Films that contain tungsten and their mean nearest-neighbour distance and density of states near the Fermi level

We tabulate the mean nearest-neighbour distance and density of states near the Fermi level for 8 films that contain tungsten. Every entry was calculated. The method is PBE, and the program is VASP 6.6.1.

\begin{tabular}{lrrrr}
\hline
crystal & crystal structure & film & mean nearest-neighbour distance (Å) & DOS within 0.2 eV of the Fermi level (states/eV per atom) \\
\hline
TaWN2(11-20) & P-6m2 & 7.3 Å & 2.13 & 0.46 \\
TiWO4(100) & I-4m2 & 5.9 Å & 1.87 & 0.56 \\
WMoC(010) & P2\_12\_12 & 5.2 Å & 2.08 & 0.66 \\
TaWMo(110) & Fmm2 & 5.3 Å & 2.56 & 1.09 \\
Co2ReWP2(100) & Pmn2\_1 & 3.8 Å & 2.28 & 1.10 \\
Ni2WMo2(100) & C2/m & 4.0 Å & 2.56 & 1.12 \\
TaW(010) & Imma & 4.6 Å & 2.65 & 1.22 \\
NbW2(001) & I4/mmm & 9.7 Å & 2.70 & 1.60 \\
\hline
\end{tabular}

Of all crystals here, NbW2(001) has the largest mean nearest-neighbour distance. Its value is 2.70 Å. The smallest mean nearest-neighbour distance is that of TiWO4(100), at 1.87 Å. Crystals with a higher density of states near the Fermi level mostly have a larger mean nearest-neighbour distance as well. This is a tendency, not a strict rule. TiWO4(100) and TaWN2(11-20) go against this tendency. TiWO4(100) has the higher density of states near the Fermi level, 0.56 states/eV per atom against 0.46 states/eV per atom. Yet its mean nearest-neighbour distance is smaller, 1.87 Å against 2.13 Å.